We ran PET-OMAD-S calculations in UPET 0.3.1 on 13 crystals of space group Pmm2 that contain arsenic and collected their bulk modulus, transverse speed of sound, longitudinal speed of sound and mean nearest-neighbour distance in the table below.

\begin{tabular}{lrrrr}
\hline
crystal & bulk modulus (GPa) & transverse speed of sound (km/s) & longitudinal speed of sound (km/s) & mean nearest-neighbour distance (Å) \\
\hline
SrCaAsI & 21 & 0.994 & 2.836 & 2.9129 \\
AlGaBiAs & 51 & 2.084 & 3.815 & 2.5545 \\
GaIn3Sb2AsP & 50 & 2.058 & 3.846 & 2.5750 \\
In4SbAs2P & 52 & 2.075 & 3.902 & 2.6165 \\
In4As3P & 56 & 2.220 & 4.110 & 2.5937 \\
GaIn3As3N & 68 & 2.270 & 4.310 & 2.4153 \\
AlGaSbAs & 56 & 2.610 & 4.570 & 2.5246 \\
Ga4SbAs2P & 62 & 2.623 & 4.600 & 2.4284 \\
Al2In2As3P & 63 & 2.555 & 4.762 & 2.4708 \\
TaNb3BiAsP2 & 159 & 2.583 & 5.073 & 2.5758 \\
Al4SbAs2P & 66 & 3.092 & 5.558 & 2.4423 \\
Al4As3P & 71 & 3.310 & 5.956 & 2.4158 \\
B4SbAs2P & 133 & 4.428 & 7.219 & 2.0301 \\
\hline
\end{tabular}

On the whole, the transverse speed of sound goes down as the mean nearest-neighbour distance goes up. Expect some exceptions. Take AlGaSbAs (mean nearest-neighbour distance 2.5246 Å, transverse speed of sound 2.610 km/s) and GaIn3As3N (mean nearest-neighbour distance 2.4153 Å, transverse speed of sound 2.270 km/s). The first has the larger mean nearest-neighbour distance, but its transverse speed of sound is higher, which goes against the trend.

In4As3P and GaIn3Sb2AsP are another exception: In4As3P has the larger mean nearest-neighbour distance (2.5937 Å against 2.5750 Å), yet its transverse speed of sound is higher (2.220 km/s against 2.058 km/s). The largest mean nearest-neighbour distance belongs to SrCaAsI, with 2.9129 Å, and the smallest mean nearest-neighbour distance to B4SbAs2P, with 2.0301 Å. Look at B4SbAs2P 2.0301 Å, Al4SbAs2P 2.4423 Å, Ga4SbAs2P 2.4284 Å, In4SbAs2P 2.6165 Å. One element moves down its group each time, yet the mean nearest-neighbour distance changes direction along the way.